### Overview of lattice parameter a, elastic constant C12, Young's modulus and Debye temperature in crystals of space group Pm-3m that contain boron

The table below lists the lattice parameter a, elastic constant C12, Young's modulus and Debye temperature of 12 crystals of space group Pm-3m that contain boron, all calculated with PET-OMat-S in UPET 0.3.1.

| crystal | a (Å) | C12 (GPa) | Young's modulus (GPa) | elastic Debye temperature (K) |
|---|---|---|---|---|
| YB6 | 4.0987 | 37.52 | 176.83 | 660.4 |
| NdB6 | 4.1337 | 29.91 | 253.17 | 695.2 |
| CaB6 | 4.1453 | -0.51 | 199.45 | 870.6 |
| LaB6 | 4.1549 | 28.50 | 295.61 | 770.0 |
| EuB6 | 4.1599 | 14.55 | 217.76 | 633.8 |
| SrB6 | 4.1953 | 13.68 | 274.09 | 866.6 |
| YAg3B | 4.4817 | 53.88 | 84.30 | 255.0 |
| TiTa3B4 | 4.5787 | 91.77 | 319.03 | 490.4 |
| Sc3SnB | 4.6563 | 33.18 | 163.98 | 479.8 |
| Sc3PbB | 4.6836 | 28.23 | 160.86 | 414.6 |
| Sc3InB | 4.6907 | 39.28 | 117.29 | 404.0 |
| La3AlB | 5.2858 | 34.63 | 44.15 | 193.8 |

The lattice parameter a spans from 4.0987 Å for YB6 up to 5.2858 Å for La3AlB. The lattice parameter a mostly runs against the Debye temperature: when the Debye temperature is higher, the lattice parameter a is usually smaller.

The trend does not hold for SrB6 and YB6. SrB6 has a higher Debye temperature than YB6 (866.6 K and 660.4 K). Its lattice parameter a of 4.1953 Å is still larger than the 4.0987 Å of YB6. If you split the table, the 3 crystals that contain scandium come to a mean lattice parameter a of 4.6769 Å, compared with 4.3593 Å for the rest.